## Crystals that contain gallium: Young's modulus, Poisson's ratio and elastic constant C44

Below are 14 crystals that contain gallium. For each one, the table gives Young's modulus, Poisson's ratio and elastic constant C44. The values come from PBEsol calculations in VASP.

```
crystal        structure  Young's modulus (GPa)  Poisson's ratio  C44 (GPa)
Ga2Hg       antifluorite                    9.3             0.47       5.25
MgGaInSe4            R3m                   42.7             0.34      12.24
Ga4InSb5             I-4                   70.8             0.26      35.64
AlGaIn4As6          P3m1                   74.5             0.29      24.02
GaInSbP              R3m                   79.5             0.27      26.71
GaIn2As2P          I-4m2                   83.0             0.28      42.50
AlGaTlP3            P3m1                  100.4             0.27      34.53
LiGaS2              R-3m                  104.2             0.22      33.53
Ga3SbP2            I-4m2                  106.5             0.25      51.14
GaIn2Cu3O6         P-3m1                  110.2             0.37      20.82
AlGaBAs3            P3m1                  125.1             0.25      43.71
AlGa3P4            P-4m2                  127.9             0.25      64.91
Sc3GaC             Pm-3m                  212.7             0.17      82.19
Y2GaN3            I4/mmm                  263.4             0.23     106.75
```

As a rule, a higher Poisson's ratio comes with a lower elastic constant C44. The rule is not strict. GaIn2As2P and LiGaS2 are one exception. The Poisson's ratio of GaIn2As2P is higher (0.28 against 0.22). But its elastic constant C44 is higher (42.50 GPa against 33.53 GPa). The highest Poisson's ratio in the table belongs to Ga2Hg. The lowest belongs to Sc3GaC.